Below you find the formation energy and volume per atom for 14 crystals of space group P2/m. The numbers are calculated values. We used WC in SIESTA 5.4.2. Mean atomic mass comes straight from the chemical formula, not from the calculations.

| crystal | mean atomic mass (u) | formation energy (eV/atom) | volume per atom (Å³) |
|---|---|---|---|
| TiNb7N8 | 51 | −1.485 | 10.504 |
| HfNb7N8 | 59 | −1.488 | 10.769 |
| Zr2HfN3 | 67 | −2.166 | 11.767 |
| YScGaInN4 | 47 | −1.099 | 12.226 |
| YSc2InN4 | 44 | −1.659 | 12.433 |
| CoNiRu2 | 80 | 0.400 | 12.459 |
| Li7AgO4 | 18 | −1.427 | 12.687 |
| Cu7AuO4 | 59 | −0.343 | 13.008 |
| CaGa2C2 | 41 | 0.483 | 14.630 |
| Ti4Si3Ge | 44 | −0.580 | 14.721 |
| TaNbMo2 | 116 | −0.095 | 16.465 |
| CaIn2C2 | 59 | 0.841 | 17.949 |
| FeRuTe4 | 111 | −0.168 | 21.996 |
| BaSrSi4 | 56 | −0.478 | 23.961 |

BaSrSi4 has the largest volume per atom in the table, at 23.961 Å³. TiNb7N8 has the smallest volume per atom, at 10.504 Å³. In most cases a larger volume per atom goes with a higher formation energy. Compare BaSrSi4 with CaGa2C2. The volume per atom is 23.961 Å³ for BaSrSi4 and 14.630 Å³ for CaGa2C2. By the tendency, you would expect the opposite of what we find: the formation energy of BaSrSi4 is lower, −0.478 eV/atom against 0.483 eV/atom. Ti4Si3Ge against CoNiRu2 breaks the tendency too. The volume per atom is 14.721 Å³ for Ti4Si3Ge and 12.459 Å³ for CoNiRu2, so Ti4Si3Ge has the larger volume per atom. Even so, Ti4Si3Ge has the lower formation energy, with −0.580 eV/atom against 0.400 eV/atom. The 5 crystals that contain nitrogen have a mean volume per atom of 11.540 Å³. For the others the mean is 16.431 Å³. The volume per atom of CoNiRu2 is 12.459 Å³, that of Li7AgO4 is 12.687 Å³. These are close. Yet the formation energy is 0.400 eV/atom for CoNiRu2 and −1.427 eV/atom for Li7AgO4.